## Table of maximum zone-centre phonon frequency without LO shift and effective hole mass for crystals that contain sulfur

The following table collects the calculated maximum zone-centre phonon frequency without LO shift and effective hole mass of 11 crystals that contain sulfur. The calculations were carried out in SIESTA 5.4.2 at the LDA level. Unlike the other columns, the mean atomic mass is obtained from the formula and not from calculation.

| crystal | structure | max. phonon at Γ, no LO shift (cm⁻¹) | mean atomic mass (u) | hole mass (mₑ) |
|---|---|---|---|---|
| ZnPb3Se2S2 | Cm | 317.2 | 113.63 | 0.6 |
| Al2CuAsS2 | I-4m2 | 458.3 | 42.76 | 0.4 |
| MgHgS2 | P6_3mc | 383.7 | 72.25 | 0.3 |
| LiAlS2 | I-42d | 448.6 | 24.51 | 0.7 |
| NbCu3S4 | P-43m | 441.6 | 51.47 | 0.7 |
| AlSiPS | P3m1 | 536.8 | 29.53 | 0.4 |
| ZrS2 | CdI2 type | 331.3 | 51.78 | 0.5 |
| Al2SeS | P-6m2 | 492.8 | 41.25 | 0.5 |
| In2SeS | P-3m1 | 283.6 | 85.17 | 0.1 |
| CdS | zinc blende | 255.8 | 72.23 | 0.3 |
| CdZnS2 | P3m1 | 340.5 | 60.48 | 0.4 |

The mean atomic mass and the maximum zone-centre phonon frequency without LO shift tend to move in opposite directions across the table. An exception is ZnPb3Se2S2 compared with CdS. Although ZnPb3Se2S2 has the higher mean atomic mass, 113.63 u against 72.23 u, its maximum zone-centre phonon frequency without LO shift of 317.2 cm⁻¹ is higher than the 255.8 cm⁻¹ of CdS.

For MgHgS2 and CdS, nearly equal values of mean atomic mass (72.25 u, 72.23 u) are accompanied by clearly different values of maximum zone-centre phonon frequency without LO shift (383.7 cm⁻¹, 255.8 cm⁻¹). The highest maximum zone-centre phonon frequency without LO shift in the table belongs to AlSiPS, with 536.8 cm⁻¹, and the lowest to CdS, with 255.8 cm⁻¹.